None of the values in this table are measured. The volumes per atom of these 14 crystals of space group Fm-3m that contain platinum come from PBE calculations carried out in VASP. The mean atomic mass follows from the formula of each crystal and was not calculated.

| crystal | volume per atom (Å³) | mean atomic mass (u) |
|---|---|---|
| Pt | 18.61 | 195 |
| Pt6IrGe | 15.46 | 179 |
| CuPt7 | 15.18 | 179 |
| Pt3Br | 17.04 | 166 |
| PtSb3 | 23.45 | 140 |
| Pd3Pt | 15.49 | 129 |
| PtRu3 | 14.70 | 125 |
| PtGe3 | 17.63 | 103 |
| BePtBr6 | 31.28 | 85 |
| PtS3 | 15.19 | 73 |
| Al3Pt | 15.51 | 69 |
| Ga2PtF6 | 13.78 | 50 |
| MgTl2PtC6N6 | 20.14 | 49 |
| Rb2AuPtC6N6 | 23.65 | 45 |

For this set of crystals, mean atomic mass and volume per atom appear to be unrelated. The largest volume per atom in the table belongs to BePtBr6, at 31.28 Å³, and the smallest to Ga2PtF6, at 13.78 Å³.